**Calculated substitution energy and maximum gap near the Fermi level of point defects in crystals that contain magnesium**

We calculated the substitution energy and maximum gap near the Fermi level of 7 point defects in crystals that contain magnesium with r2SCAN+rVV10, using the unnamed plane-wave code, and collected the results in the table below.

```json
[
  {"crystal": "Mg2AlAgTe4", "crystal structure": "I-42m", "defect": "Zn-doped, cell of 40 atoms", "substitution energy (eV)": 1.271, "max. gap near the Fermi level (eV)": 2.26},
  {"crystal": "Mg3ZnO4", "crystal structure": "Pm-3m", "defect": "Li-doped, cell of 64 atoms", "substitution energy (eV)": -0.053, "max. gap near the Fermi level (eV)": 3.55},
  {"crystal": "MgVO3", "crystal structure": "Cmcm", "defect": "Bi-doped, cell of 40 atoms", "substitution energy (eV)": 4.999, "max. gap near the Fermi level (eV)": 0.96},
  {"crystal": "MgO", "crystal structure": "rock salt", "defect": "Cr-doped, cell of 54 atoms", "substitution energy (eV)": 3.085, "max. gap near the Fermi level (eV)": 1.99},
  {"crystal": "Mg3Zn2O5", "crystal structure": "I4/mmm", "defect": "In-doped, cell of 50 atoms", "substitution energy (eV)": 5.021, "max. gap near the Fermi level (eV)": 2.42},
  {"crystal": "MgGeAs2", "crystal structure": "I-42d", "defect": "Ta-doped, cell of 32 atoms", "substitution energy (eV)": 0.797, "max. gap near the Fermi level (eV)": 0.62},
  {"crystal": "Mg2Zn5O7", "crystal structure": "R3m", "defect": "Al-doped, cell of 42 atoms", "substitution energy (eV)": -0.018, "max. gap near the Fermi level (eV)": 1.02}
]
```

The range of maximum gap near the Fermi level runs from 0.62 eV for Ta-doped MgGeAs2 up to 3.55 eV for Li-doped Mg3ZnO4. The maximum gap near the Fermi level does not follow the substitution energy in any clear way. Bi-doped MgVO3 and In-doped Mg3Zn2O5 are almost level in substitution energy, at 4.999 eV and 5.021 eV. In maximum gap near the Fermi level they are well apart, at 0.96 eV and 2.42 eV. Averaged over the 3 crystals that contain zinc, the maximum gap near the Fermi level is 2.33 eV. For the others it is 1.46 eV. The defects are neutral. Their energies are for atoms exchanged with the pure elements.